The table below lists the electron affinity, minimum direct gap and ionisation energy of 18 films with (100) faces, all calculated with HSE06@PBE in GPAW 26.7.0. The geometries used here come from an earlier relaxation with PBE.

```
crystal,crystal structure,film,electron affinity (eV),minimum direct gap (eV),ionisation energy (eV)
GaTlTeSe(100),P4/mbm,12.7 Å,4.7,1.272,5.79
Cs2SnCl6(100),Fm-3m,7.6 Å,4.0,4.199,8.20
SiO2(100),–,"8 Å, O at the surface",3.5,6.512,10.04
Ga4In2SbAsP4(100),–,"8 Å, Sb at the surface",3.6,1.909,5.35
Mg2ZnO3(100),C2/m,12.8 Å,2.4,4.219,6.57
Nb2O5(100),C2/m,12.9 Å,3.6,4.348,7.06
LiNO2(100),Imm2,9.9 Å,3.1,4.667,7.67
Al2Ga3AsP4(100),Imm2,3.9 Å,3.4,2.729,6.17
Mg5CdO6(100),C2/m,13.9 Å,3.1,2.547,5.61
AlGaO3(100),C2/m,11.9 Å,3.7,4.861,8.51
Al3As2N(100),I-4m2,9.4 Å,4.0,1.185,5.14
Al2GaP2N(100),I-4m2,7.3 Å,3.8,1.658,5.50
GaIn2P3(100),I-4m2,8.2 Å,3.7,1.903,5.61
HfO2(100),P4_2/nmc,19.7 Å,1.5,5.526,6.98
Ga2AsP(100),Pmn2_1,7.9 Å,3.5,2.443,5.73
KLi2PS4(100),I-42m,16.3 Å,3.1,3.482,6.54
Al5As2P3(100),Imm2,7.9 Å,4.0,2.086,6.05
Bi2Se3(100),Pnma,17.5 Å,4.2,1.584,5.72
```

The minimum direct gap and the ionisation energy follow each other fairly well. A larger minimum direct gap usually means a higher ionisation energy. Compare Ga4In2SbAsP4(100) with GaTlTeSe(100): the minimum direct gap is larger for Ga4In2SbAsP4(100) (1.909 eV against 1.272 eV), while the ionisation energy is lower (5.35 eV against 5.79 eV). The mean ionisation energy is 7.49 eV among the 7 crystals that contain oxygen and 5.98 eV among the rest. SiO2(100) stands out with the highest ionisation energy in the table (10.04 eV), and Al3As2N(100) has the lowest ionisation energy (5.14 eV).